**Computed formation energy, bulk modulus and Young's modulus of crystals that contain selenium**

For 13 crystals that contain selenium we computed the formation energy, bulk modulus and Young's modulus at the PET-MAD-S 1.6+D3(BJ) level in UPET. The results are given in the following table.

| crystal | structure | formation energy (eV/atom) | bulk modulus (GPa) | Young's modulus (GPa) |
|---|---|---|---|---|
| Hf3Se2S4 | C2/m | -1.7800 | 30 | 49 |
| ScSbTeSe2 | R3m | -1.0598 | 40 | 64 |
| Be3CdSeS3 | P3m1 | -1.0105 | 79 | 106 |
| Zn3TeSeS | Cm | -0.7983 | 62 | 76 |
| Mo4Te2Se3S3 | Pm | -0.7329 | 45 | 83 |
| Cd10TeSe8S | C222 | -0.7268 | 50 | 39 |
| GaIn3Se3S | P3m1 | -0.6810 | 31 | 43 |
| Zn4Te3Se | R3m | -0.6198 | 52 | 65 |
| In2TeSe | P3m1 | -0.5472 | 27 | 38 |
| Ga2TeSe | R3m | -0.5357 | 29 | 46 |
| Ga12Te9Se2S | P31m | -0.4846 | 28 | 44 |
| In2Ag2TeSe3 | C2 | -0.4576 | 47 | 31 |
| Hg4Te3Se | R3m | -0.1940 | 42 | 28 |

Of all the crystals listed, Hg4Te3Se has the highest formation energy at -0.1940 eV/atom, while Hf3Se2S4 has the lowest at -1.7800 eV/atom. On the whole, the Young's modulus goes down as the formation energy goes up: where the formation energy is higher, the Young's modulus is mostly lower. The trend does not hold for Mo4Te2Se3S3 and Hf3Se2S4. The formation energy is -0.7329 eV/atom for Mo4Te2Se3S3 and -1.7800 eV/atom for Hf3Se2S4, while the Young's modulus is 83 GPa for Mo4Te2Se3S3, which is higher than the 49 GPa of Hf3Se2S4. The formation energy barely differs between Mo4Te2Se3S3 (-0.7329 eV/atom) and Cd10TeSe8S (-0.7268 eV/atom), yet the Young's modulus is 83 GPa for the first and 39 GPa for the second. On average, the formation energy is -0.6157 eV/atom for the 10 crystals that contain tellurium and -1.1572 eV/atom for all others.